The table lists the electron affinity, band gap and ionisation energy of 7 films with (11-20) faces, calculated with optB86b-vdW in VASP 6.6.1. Before these calculations, the structures had been relaxed with r2SCAN.

| crystal | crystal structure | film | electron affinity (eV) | band gap (eV) | ionisation energy (eV) |
|---|---|---|---|---|---|
| CaGaGeH(11-20) | P3m1 | 6.2 Å | 3.89 | 0.3 | 4.22 |
| InBP2(11-20) | R3m | 5.4 Å | 4.22 | 0.2 | 4.38 |
| ScGaN2(11-20) | P3m1 | 10.1 Å | 2.71 | 1.8 | 4.51 |
| GeSn2Te2Se(11-20) | P3m1 | 4.3 Å | 3.97 | 0.9 | 4.84 |
| InB3Sb2P2(11-20) | R3m | 9.3 Å | 4.51 | 0.4 | 4.90 |
| ZnHgTeSe(11-20) | R3m | 8.6 Å | 4.35 | 1.0 | 5.40 |
| KClO3(11-20) | R3m | 17.1 Å | 1.54 | 5.0 | 6.56 |

With 5.0 eV, the band gap of KClO3(11-20) is the largest in the table. The band gap of InBP2(11-20), 0.2 eV, is the smallest. There is a general trend in the table. When the band gap is larger, the ionisation energy is in most cases higher as well. Compare ScGaN2(11-20) with InB3Sb2P2(11-20): the band gap is larger for ScGaN2(11-20) (1.8 eV) than for InB3Sb2P2(11-20) (0.4 eV), while the ionisation energy of ScGaN2(11-20) (4.51 eV) is lower than that of InB3Sb2P2(11-20) (4.90 eV). This is an exception to the tendency.